We calculated maximum atomic spin moment and density of states near the Fermi level for 11 films with (001) faces. The runs used WC in FLEUR. Results are in the table. Geometry relaxation was done with a different method, PBEsol, before these calculations.

| crystal | crystal structure | film | max. spin moment of an atom (μB) | DOS within 0.2 eV of the Fermi level (states/eV per atom) |
|---|---|---|---|---|
| TiAu2(001) | I4/mmm | 4.2 Å | 0.322 | 1.3 |
| Ni(001) | fcc | 10.4 Å | 0.742 | 1.6 |
| TiVSi(001) | – | 7 Å, V at the surface | 1.032 | 1.2 |
| CrB(001) | Cmcm | 8.7 Å | 1.211 | 0.7 |
| Co4Pt2Rh3(001) | – | 12 Å, Pt at the surface | 1.767 | 1.5 |
| Co(001) | fcc | 6.9 Å | 1.830 | 1.2 |
| FeCo4Ru(001) | – | 8 Å, Ru at the surface | 2.203 | 1.2 |
| FeCo2(001) | – | 8 Å, Fe at the surface | 2.692 | 1.0 |
| Fe4Co(001) | I4/mmm | 7.0 Å | 2.862 | 1.2 |
| GdZr2P3(001) | – | 8 Å, Zr at the surface | 6.935 | 0.4 |
| GdP(001) | – | 8 Å, Gd at the surface | 6.958 | 0.1 |

GdP(001) has the largest maximum atomic spin moment in the table, at 6.958 μB. TiAu2(001) has the smallest, at 0.322 μB. In most cases, a larger maximum atomic spin moment goes with a lower density of states near the Fermi level. An exception: Fe4Co(001) has a larger maximum atomic spin moment than CrB(001) (2.862 μB, 1.211 μB), but a higher density of states near the Fermi level (1.2 states/eV per atom, 0.7 states/eV per atom).